**Lattice parameter a, lattice parameter b and density calculated for crystals of space group Pm that contain selenium**

The table below lists the lattice parameter a, lattice parameter b and density of 19 crystals of space group Pm that contain selenium, all calculated with PBE+D3(BJ) in GPAW.

```
crystal	a (Å)	b (Å)	density (g/cm³)
ReWSe4	5.89	3.228	9.412
ReW3Se6S2	5.61	3.218	9.283
NbW3Te6Se2	6.33	3.422	9.234
W4Se5S3	5.59	3.229	8.994
W3SnTe3Se5	6.26	3.441	8.659
HfPtSe2S2	5.78	3.654	7.860
HfW2MoSe4S4	6.41	3.293	7.812
Re3SnSe2S6	6.08	3.177	7.466
W2Sn2Se5S3	6.69	3.421	6.974
ReMo3Se3S5	5.49	3.164	6.749
TaSn3Te3Se5	7.15	3.742	6.735
GaSb3Te5Se	7.27	4.107	6.559
BiSb6AsSe12	6.95	4.001	6.281
NbMoSe2S2	5.69	3.286	5.963
VSnSe3S	5.72	3.505	5.546
TiVSe3S	5.81	3.360	5.355
ZrSn3Se5S3	6.55	3.744	5.345
Ga8Te3Se3S2	6.64	3.865	4.976
SiGe2SnSe4S4	6.15	3.516	4.793
```

- On the whole, the lattice parameter b was larger where the lattice parameter a was larger, although the tendency was not strict.
- The tendency did not hold for HfW2MoSe4S4 and HfPtSe2S2. Although the lattice parameter a of HfW2MoSe4S4 was larger (6.41 Å, compared with 5.78 Å), its lattice parameter b came out smaller (3.293 Å, compared with 3.654 Å).
- In this set, the lattice parameter a was largest for GaSb3Te5Se, with 7.27 Å, and smallest for ReMo3Se3S5, with 5.49 Å.
- Splitting the table gave a mean lattice parameter a of 6.73 Å for the 5 crystals that contain tellurium and of 6.03 Å for the rest.